Notes on crystals of space group I-42m: volume per atom, density and band gap

We consider 9 crystals of space group I-42m. Their volume per atom, density and band gap were computed in VASP 6.6.1 at the PBEsol level and are listed below. Unlike the other columns, the mean atomic mass requires no calculation. The formula determines it.

```
crystal     volume per atom (Å³)  density (g/cm³)  band gap (eV)  mean atomic mass (u)
LaYSc2O6                   12.56             5.47            3.2                    41
MgAg2SiS4                  21.09             3.90            1.5                    50
SiGe2C5                     9.74             4.97            1.1                    29
Ag3PTe4                    29.45             6.10            0.0                   108
AlAuHg2S4                  22.88             6.84            0.0                    94
Cu2SiO4                    11.35             4.58            0.0                    31
Ga2CuAgSe4                 22.91             5.68            0.0                    78
Cu3AsS4                    17.82             4.59            0.0                    49
CoCu2GeTe4                 25.23             6.33            0.0                    96
```

The volume per atom spans a range from 9.74 Å³ for SiGe2C5 to 29.45 Å³ for Ag3PTe4. A trend is visible. Crystals with a larger volume per atom mostly show a higher mean atomic mass. Not every pair follows this. Ga2CuAgSe4 has a volume per atom of 22.91 Å³, and AlAuHg2S4 one of 22.88 Å³. The mean atomic mass of Ga2CuAgSe4 is lower, however, at 78 u compared with 94 u. The 3 crystals that contain silver have a mean volume per atom of 24.48 Å³. For the others, the mean is 16.60 Å³.

We should keep in mind that PBEsol usually underestimates band gaps compared with measurement. These calculations cannot tell us whether every crystal listed can be made. Some are known only on paper.